# Calculated density, bulk modulus, elastic constant C44 and mean nearest-neighbour distance of crystals of space group P4/mmm

For 8 crystals of space group P4/mmm, the density, bulk modulus, elastic constant C44 and mean nearest-neighbour distance were computed with PET-OMAD-S using UPET, and the results are given in the table.

```
crystal    density (g/cm³)  bulk modulus (GPa)  C44 (GPa)  mean nearest-neighbour distance (Å)
KSn2PCl6              2.91                  25          2                                 2.85
Ge2SeS                5.25                  65         19                                 2.73
AlCu                  5.79                 117         45                                 2.60
ZnAgPt2              15.80                 178         75                                 2.67
TiTaAl5Mo             6.10                 127         87                                 2.73
Ti2Al5W               5.59                 124         90                                 2.73
HfNbCN               10.97                 264        120                                 2.23
Al2RhIr              10.95                 210        122                                 2.58
```

In most cases, a crystal with a higher bulk modulus than another also has the higher elastic constant C44 of the two. The tendency does not hold for ZnAgPt2 and Ti2Al5W: ZnAgPt2 has the higher bulk modulus of the two, 178 GPa against 124 GPa, but its elastic constant C44, 75 GPa, is lower than that of Ti2Al5W, 90 GPa. Of the crystals listed, Al2RhIr has the highest elastic constant C44, at 122 GPa, and KSn2PCl6 has the lowest, at 2 GPa.